## Crystals of space group P-6m2 that contain palladium and their elastic constant C44, shear modulus and elastic constant C11

Below you'll find the elastic constant C44, shear modulus and elastic constant C11 of 15 crystals of space group P-6m2 that contain palladium. Everything was calculated in SevenNet at the SevenNet-l3i5 level. The mean atomic mass follows directly from the chemical formula, so no calculation was needed for it.

| crystal | C44 (GPa) | mean atomic mass (u) | shear modulus (GPa) | C11 (GPa) |
|---|---|---|---|---|
| PdPt5 | 47 | 180.3 | 58.55 | 321 |
| PdIrRe6 | 74 | 177.0 | 99.42 | 491 |
| AgAu2Pd | 26 | 152.1 | 28.99 | 180 |
| Pd4GePb | 12 | 117.6 | 12.64 | 166 |
| HfPd4Ge | 9 | 112.8 | 12.57 | 181 |
| TiPd4Ge | 16 | 91.0 | 15.56 | 212 |
| Co12PdIr3 | 62 | 86.9 | 74.62 | 327 |
| CoPd2RuGe2 | 20 | 86.4 | 23.33 | 256 |
| Ni2Pd | 56 | 74.6 | 60.76 | 269 |
| Co5Pd | 62 | 66.8 | 69.95 | 306 |
| Ni5Pd | 59 | 66.6 | 67.52 | 316 |
| Fe5Pd | 49 | 64.3 | 50.82 | 220 |
| EuAl9PdRh | 29 | 50.3 | 21.30 | 130 |
| EuAl9CoPd | 29 | 46.7 | 24.31 | 123 |
| EuAl9NiPd | 28 | 46.7 | 24.17 | 125 |

Of all the crystals listed, PdIrRe6 comes out with the highest elastic constant C11, 491 GPa, while EuAl9CoPd has the lowest, 123 GPa. In most cases, a crystal with a higher shear modulus also has a higher elastic constant C11. One exception is EuAl9CoPd against HfPd4Ge: EuAl9CoPd has the higher shear modulus (24.31 GPa versus 12.57 GPa), but its elastic constant C11 is lower, 123 GPa versus 181 GPa. Compare AgAu2Pd with CoPd2RuGe2 as well: AgAu2Pd has a higher shear modulus, 28.99 GPa against 23.33 GPa, and still its elastic constant C11 of 180 GPa is lower than the 256 GPa we get for CoPd2RuGe2. The 3 crystals that contain europium have a mean elastic constant C11 of 126 GPa, the rest 270 GPa.